Effective electron mass and effective hole mass across crystals of space group P3m1 that contain nitrogen

Below are calculated values of the effective electron mass and effective hole mass for 9 crystals of space group P3m1 that contain nitrogen. The method throughout was PBE, run in SIESTA 5.4.2. The geometries used here come from an earlier relaxation with PBEsol. The mean atomic mass is not a calculated result. It follows directly from the formula.

```
crystal    electron mass (mₑ)  mean atomic mass (u)  hole mass (mₑ)
ScAlN2                  1.021                  25.0           4.746
ScAl4BN6                0.758                  20.6           1.110
ScAlInN3                0.532                  38.1           0.698
AlBN2                   0.502                  16.5           0.826
Al2GaInN4               0.244                  36.8           0.741
GaAlN2                  0.242                  31.2           0.669
YGaN2                   0.187                  46.7           3.579
AlGaInN3                0.161                  42.3           0.498
GaIn2BN4                0.116                  45.8           0.286
```

- Taken across the table, the crystals with the higher mean atomic mass mostly show the smaller effective electron mass.
- ScAlN2 goes against this: its mean atomic mass is higher than that of AlBN2 (25.0 u against 16.5 u), yet its effective electron mass is larger (1.021 mₑ against 0.502 mₑ).
- The effective electron mass is largest for ScAlN2 (1.021 mₑ) and smallest for GaIn2BN4 (0.116 mₑ).
- Averaged over the 3 crystals that contain scandium, the effective electron mass is 0.770 mₑ. For the remainder the average is 0.242 mₑ.

These results do not establish that each crystal can be made. Some have only ever been proposed on paper.